Table of volume per atom and shear modulus for crystals of four elements

This table holds volume per atom and shear modulus for 12 crystals of four elements. The values come from PET-OMAD-S calculations in UPET.

| crystal | volume per atom (Å³) | shear modulus (GPa) |
|---|---|---|
| TaNb2V3N6 (Amm2) | 9.437 | 181.8 |
| MgZnW2N4 (Imm2) | 9.726 | 150.5 |
| Sc6CdB2Sb (P4/mmm) | 19.557 | 55.6 |
| LiBe2SiGe (P4/nmm) | 13.893 | 43.6 |
| LaAg2PS4 (C2/m) | 19.169 | 24.6 |
| In4SbAs2P (Cm) | 28.973 | 23.5 |
| AlInCu2Se4 (I-4) | 22.657 | 22.8 |
| BeCd2TeSe2 (P3m1) | 26.041 | 19.5 |
| ZnHgSnSe4 (I-4) | 26.743 | 16.4 |
| KSr2AsI2 (P-6m2) | 36.734 | 12.3 |
| Pb4TeSe2S (P3m1) | 35.998 | 9.9 |
| NaLiAg6I8 (F-43m) | 34.610 | 4.2 |

Crystals with a larger volume per atom mostly have a lower shear modulus. One exception: In4SbAs2P has a larger volume per atom than BeCd2TeSe2 (28.973 Å³ against 26.041 Å³), while its shear modulus is higher (23.5 GPa against 19.5 GPa). KSr2AsI2 has the largest volume per atom in the table (36.734 Å³), and TaNb2V3N6 has the smallest (9.437 Å³). Whether every crystal listed can be made is not settled by these calculations. Some are known only on paper.